Here are 14 crystals that contain oxygen. The columns show band gaps. These are calculated values. The method is PBEsol, and the program is FLEUR MaX-R8.1. Before these calculations, the structures were relaxed. The method for that step was PBE. The atomic mass column needs no calculation. The formula fixes it.

```
crystal,structure,band gap (eV),mean atomic mass (u)
TiPbSO2,P4/mmm,0.21,63.8
Zr4HfC2O3,R-3m,0.00,61.5
BaMoO3,cubic perovskite,0.00,56.3
La2TeO6,R-3,3.43,55.7
KLaSn2O6,P4/mmm,1.09,51.1
MgTaO3,cubic perovskite,0.00,50.7
Sr2NbInO6,Fm-3m,3.60,47.9
Zn4S3O,P-43m,0.94,46.7
AlGaIn2O6,P-6m2,1.53,42.2
MgZn2CdO4,P3m1,0.40,41.4
ZrO2,I4_1/amd,3.83,41.1
ZrTiO4,Cmmm,2.04,33.8
Zn2Al3GaO8,R-3m,3.31,29.2
Ca2Li2Mg2O5,P-3m1,3.93,20.2
```

The mean atomic mass and the band gap tend to move in opposite directions. A higher mean atomic mass usually comes with a smaller band gap. La2TeO6 and MgZn2CdO4 break this trend. La2TeO6 has the higher mean atomic mass of the two, 55.7 u against 41.4 u. Yet its band gap is larger: 3.43 eV against 0.40 eV. BaMoO3 and La2TeO6 have nearly the same mean atomic mass: 56.3 u and 55.7 u. Their band gap differs clearly: 0.00 eV and 3.43 eV.